This table contains calculated density, volume per atom and formation energy for 9 crystals of three elements. Method: MACE-MPA-0. Program: MACE 0.3.16.

| crystal | structure | density (g/cm³) | volume per atom (Å³) | formation energy (eV/atom) |
|---|---|---|---|---|
| ZrTa4C5 | Immm | 12.6 | 11.5 | −0.7150 |
| ZrHf2C3 | P2_1/m | 10.5 | 12.8 | −0.9754 |
| Ni4SiGe | Pmn2_1 | 8.1 | 11.4 | −0.4288 |
| Mn12Si3Ge | Pm-3m | 7.6 | 11.1 | −0.2628 |
| ZnCd3O4 | P-43m | 6.2 | 15.7 | −1.2331 |
| Al7Co2Ni5 | P2/m | 6.0 | 11.9 | −0.6399 |
| KPd2O3 | R-3m | 4.8 | 17.4 | −0.9192 |
| BaNaP | P-62m | 3.7 | 28.6 | −0.7867 |
| SrAl2Si2 | P-3m1 | 2.9 | 22.6 | −0.3044 |

The highest density in the table belongs to ZrTa4C5 (12.6 g/cm³), the lowest density to SrAl2Si2 (2.9 g/cm³). Where the volume per atom is larger, the density is mostly lower. Against the trend, ZrTa4C5, although its volume per atom (11.5 Å³) is larger than that of Mn12Si3Ge (11.1 Å³), has a density of 12.6 g/cm³, which is higher than the 7.6 g/cm³ of Mn12Si3Ge. ZrTa4C5 is denser than Mn12Si3Ge although its volume per atom is larger. The reason is the mean atomic mass: 88 u for ZrTa4C5 against 51 u for Mn12Si3Ge. ZrTa4C5 and Ni4SiGe have nearly the same volume per atom (11.5 Å³ and 11.4 Å³), but their density differs clearly: 12.6 g/cm³ and 8.1 g/cm³.